Crystals of two elements compared by elastic constant C33 and elastic constant C11

We calculated the elastic constant C33 and elastic constant C11 of 15 crystals of two elements with SevenNet-0, using SevenNet, and list them in the table.

```json
[
  {"crystal": "AlB2", "structure": "P6/mmm", "C33 (GPa)": 318, "C11 (GPa)": 390.7},
  {"crystal": "Ga2O3", "structure": "R-3", "C33 (GPa)": 226, "C11 (GPa)": 322.6},
  {"crystal": "Hf8C5", "structure": "R-3m", "C33 (GPa)": 278, "C11 (GPa)": 301.1},
  {"crystal": "PdPt", "structure": "P4/mmm", "C33 (GPa)": 205, "C11 (GPa)": 300.6},
  {"crystal": "Ni5Cu3", "structure": "R-3m", "C33 (GPa)": 317, "C11 (GPa)": 282.9},
  {"crystal": "MoP", "structure": "WC type", "C33 (GPa)": 441, "C11 (GPa)": 268.4},
  {"crystal": "TaAs", "structure": "I4_1md", "C33 (GPa)": 171, "C11 (GPa)": 246.7},
  {"crystal": "In4C3", "structure": "R-3m", "C33 (GPa)": 242, "C11 (GPa)": 206.7},
  {"crystal": "FeNi2", "structure": "I4/mmm", "C33 (GPa)": 177, "C11 (GPa)": 189.0},
  {"crystal": "Cu2Pt3", "structure": "P-3m1", "C33 (GPa)": 254, "C11 (GPa)": 186.0},
  {"crystal": "In2Co", "structure": "I4/mmm", "C33 (GPa)": 85, "C11 (GPa)": 115.4},
  {"crystal": "ZnSe", "structure": "wurtzite", "C33 (GPa)": 104, "C11 (GPa)": 89.0},
  {"crystal": "ScTe", "structure": "NiAs type", "C33 (GPa)": 110, "C11 (GPa)": 77.7},
  {"crystal": "In2Pd", "structure": "R3m", "C33 (GPa)": 124, "C11 (GPa)": 72.7},
  {"crystal": "ZnTe", "structure": "wurtzite", "C33 (GPa)": 72, "C11 (GPa)": 64.1}
]
```

On the whole, the elastic constant C33 is higher where the elastic constant C11 is higher, although the rule is not strict. Ga2O3 and MoP provide a counterexample. The elastic constant C11 of Ga2O3 is higher (322.6 GPa against 268.4 GPa), but the elastic constant C33 of Ga2O3 is lower (226 GPa against 441 GPa).